### Crystals that contain sulfur: density, Poisson's ratio, mean nearest-neighbour distance and elastic constant C11

The table lists density, Poisson's ratio, mean nearest-neighbour distance and elastic constant C11 for 9 crystals that contain sulfur. All values were calculated with PET-OMat-S+D3(BJ) in UPET.

| crystal | structure | density (g/cm³) | Poisson's ratio | mean nearest-neighbour distance (Å) | C11 (GPa) |
|---|---|---|---|---|---|
| Cd2SeS | I-42d | 5.19 | 0.37 | 2.57 | 65.2 |
| HgS | zinc blende | 7.45 | 0.36 | 2.56 | 68.1 |
| Hg2SeS | P-4m2 | 7.68 | 0.36 | 2.60 | 80.2 |
| Mg2SeS | P-4m2 | 2.76 | 0.36 | 2.48 | 80.9 |
| Y2MgS4 | spinel | 3.26 | 0.34 | 2.54 | 85.0 |
| Lu2HgS4 | spinel | 6.73 | 0.34 | 2.59 | 88.6 |
| Al4TeSe2S | P3m1 | 3.51 | 0.26 | 2.47 | 88.8 |
| ZrHfS4 | P-3m1 | 5.09 | 0.22 | 2.55 | 131.3 |
| Al4SeC2S | I-4 | 3.21 | 0.25 | 2.07 | 174.2 |

Poisson's ratio and elastic constant C11 tend to move in opposite directions. Where the Poisson's ratio is higher, the elastic constant C11 is mostly lower. Not every crystal fits. Al4SeC2S has a higher Poisson's ratio than ZrHfS4 (0.25 against 0.22), but a higher elastic constant C11 (174.2 GPa against 131.3 GPa). Of the crystals listed, 3 contain mercury. On average their Poisson's ratio is 0.35, against 0.30 for the rest.